Listed below are 12 films that contain oxygen with their ionisation energy, band gap and electron affinity. The values were calculated in CP2K at the PBE level. Structural relaxation had been done beforehand with PBEsol.

<table>
<tr><th>crystal</th><th>crystal structure</th><th>film</th><th>ionisation energy (eV)</th><th>band gap (eV)</th><th>electron affinity (eV)</th></tr>
<tr><td>BaSrTiO4(100)</td><td>I4mm</td><td>3.9 Å</td><td>3.97</td><td>2.84</td><td>1.12</td></tr>
<tr><td>LaSbO4(010)</td><td>Pbcn</td><td>12.9 Å</td><td>5.09</td><td>2.62</td><td>2.48</td></tr>
<tr><td>MgO(10-10)</td><td>wurtzite</td><td>14.3 Å</td><td>5.19</td><td>2.69</td><td>2.51</td></tr>
<tr><td>RbAuO2(100)</td><td>Cmcm</td><td>11.8 Å</td><td>3.62</td><td>0.94</td><td>2.68</td></tr>
<tr><td>ScGaO3(100)</td><td>C2/m</td><td>18.8 Å</td><td>6.49</td><td>3.55</td><td>2.94</td></tr>
<tr><td>ZrSeO(001)</td><td>P2_13</td><td>5.8 Å</td><td>5.28</td><td>1.86</td><td>3.42</td></tr>
<tr><td>HfGeO4(001)</td><td>I4_1/a</td><td>10.5 Å</td><td>7.61</td><td>3.65</td><td>3.96</td></tr>
<tr><td>AlInO3(10-10)</td><td>P6_3/mmc</td><td>8.5 Å</td><td>5.83</td><td>1.43</td><td>4.40</td></tr>
<tr><td>ZrTiO4(100)</td><td>C2</td><td>9.7 Å</td><td>7.57</td><td>3.01</td><td>4.57</td></tr>
<tr><td>In2Si2O7(110)</td><td>C2/m</td><td>10.4 Å</td><td>7.27</td><td>2.36</td><td>4.91</td></tr>
<tr><td>TiO2(100)</td><td>rutile</td><td>9.2 Å</td><td>7.67</td><td>2.36</td><td>5.31</td></tr>
<tr><td>TaCrO4(110)</td><td>I4_1md</td><td>7.0 Å</td><td>6.40</td><td>1.04</td><td>5.36</td></tr>
</table>

Where the electron affinity was larger, the ionisation energy was usually higher too. TaCrO4(110) and HfGeO4(001) went against this. With an electron affinity of 5.36 eV, TaCrO4(110) exceeded HfGeO4(001), at 3.96 eV, yet the ionisation energy of TaCrO4(110) was 6.40 eV and thus lower than the 7.61 eV of HfGeO4(001). The largest electron affinity in the table, 5.36 eV, was found for TaCrO4(110). The smallest, 1.12 eV, was found for BaSrTiO4(100).